**Calculated densities for crystals that contain sulfur**

Here are calculated densities for 9 crystals that contain sulfur. The calculations were done with PBE in the unnamed code. Mean atomic masses are not from the calculations but from the formulas.

<table>
<tr><th>crystal</th><th>density (g/cm³)</th><th>mean atomic mass (u)</th></tr>
<tr><td>Ge4S (P-6m2)</td><td>4.21</td><td>64.5</td></tr>
<tr><td>MgBe2SeS2 (P-6m2)</td><td>3.18</td><td>30.9</td></tr>
<tr><td>Mg3CdS4 (P-4m2)</td><td>2.73</td><td>39.2</td></tr>
<tr><td>Hf5S3 (Pm-3m)</td><td>10.40</td><td>123.6</td></tr>
<tr><td>Hf5S3 (I4/mcm)</td><td>11.75</td><td>123.6</td></tr>
<tr><td>Zn2BeTeS2 (P-6m2)</td><td>3.58</td><td>55.2</td></tr>
<tr><td>AgS (zinc blende)</td><td>5.03</td><td>70.0</td></tr>
<tr><td>Cd3Se2S (P6_3mc)</td><td>5.12</td><td>87.9</td></tr>
<tr><td>Zn3S2O (I-4m2)</td><td>4.45</td><td>46.0</td></tr>
</table>

Density ranges from 2.73 g/cm³ for Mg3CdS4 up to 11.75 g/cm³ for Hf5S3 (I4/mcm). Where the density is higher, the mean atomic mass is usually higher too. One exception is MgBe2SeS2: its density is higher than that of Mg3CdS4 (3.18 g/cm³ against 2.73 g/cm³), yet its mean atomic mass is lower (30.9 u against 39.2 u). I would have expected Mg3CdS4 to be denser than MgBe2SeS2, given its heavier atoms. Its volume per atom is larger, though (23.8 Å³ against 16.1 Å³), and with density equal to mean atomic mass over volume per atom, that explains the result.

I expect the densities here to be slightly low, since PBE usually gives volumes a little above the measured ones.